## Calculated mean nearest-neighbour distance and surface energy for films with (100) faces that contain copper

We ran EAM calculations in LAMMPS on 14 films with (100) faces that contain copper, and the table shows the resulting mean nearest-neighbour distance and surface energy.

```
crystal       crystal structure    film  mean nearest-neighbour distance (Å)  surface energy (J/m²)
CoNiCu(100)                I4mm   4.9 Å                                2.428                    2.0
Ni2Cu(100)               I4/mmm   4.9 Å                                2.482                    3.0
Ni2Cu5(100)                C2/m   7.9 Å                                2.483                    2.5
CoNiCu2(100)              I-4m2   3.5 Å                                2.487                    1.8
NiCu6(100)                 C2/m   4.2 Å                                2.495                    2.3
CoCu4(100)                 C2/m  11.0 Å                                2.495                    1.8
NiCu5(100)                 C2/m   6.1 Å                                2.520                    1.5
Al3Cu4(100)                C2/m  12.7 Å                                2.555                    1.5
CoCuAg2(100)               Ama2   8.6 Å                                2.592                    1.1
TiCu(100)                P4/nmm   6.3 Å                                2.595                    1.7
Al4CuPt(100)               I422  12.2 Å                                2.597                    1.3
Al5Cu(100)                 Cmmm   5.9 Å                                2.633                    1.0
Al2CuAg(100)               Imm2   8.7 Å                                2.683                    1.3
TiAl2Cu(100)               Imm2   6.8 Å                                2.706                    1.4
```

- The surface energy ranges from 1.0 J/m² for Al5Cu(100) up to 3.0 J/m² for Ni2Cu(100).
- There is a general tendency for the surface energy to be lower in crystals whose mean nearest-neighbour distance is larger, with some exceptions.
- TiAl2Cu(100) and CoCuAg2(100) break the pattern: TiAl2Cu(100) has the larger mean nearest-neighbour distance of the two (2.706 Å versus 2.592 Å), and still its surface energy (1.4 J/m²) is higher than that of CoCuAg2(100) (1.1 J/m²).
- For the 6 crystals that contain nickel, the surface energy averages 2.2 J/m², whereas the other crystals come to 1.4 J/m² on average.
- Ni2Cu(100) and CoNiCu2(100) have nearly the same mean nearest-neighbour distance, 2.482 Å and 2.487 Å, yet their surface energy differs clearly, at 3.0 J/m² and 1.8 J/m².